Formation energy, elastic constant C44 and Young's modulus for a set of crystals of space group P6/mmm

Set out below are the formation energy, elastic constant C44 and Young's modulus of 10 crystals of space group P6/mmm. Every value was calculated with UPET 0.3.1, using PET-OMat-S.

| crystal | formation energy (eV/atom) | C44 (GPa) | Young's modulus (GPa) |
|---|---|---|---|
| YPt4B | -0.793 | 44.7 | 173.75 |
| YGa2 | -0.654 | 55.7 | 118.15 |
| Mg2MoB6 | -0.219 | 88.6 | 339.58 |
| MgGa6Co6 | -0.201 | 45.9 | 107.06 |
| Mg2CrB6 | -0.190 | 91.2 | 325.27 |
| Mg2WB6 | -0.179 | 84.8 | 343.69 |
| LaCu3Sn2 | -0.157 | 31.6 | 70.60 |
| CaZrCo10 | -0.007 | 49.8 | 89.88 |
| LuCo3Ag2 | 0.089 | 42.4 | 140.91 |
| PrCu3C2 | 0.632 | 21.2 | 96.43 |

A higher elastic constant C44 tends to accompany a higher Young's modulus in this table. The tendency does not hold for CaZrCo10 and LuCo3Ag2. Although the elastic constant C44 of CaZrCo10 is higher (49.8 GPa as against 42.4 GPa), its Young's modulus of 89.88 GPa is lower than the 140.91 GPa of LuCo3Ag2.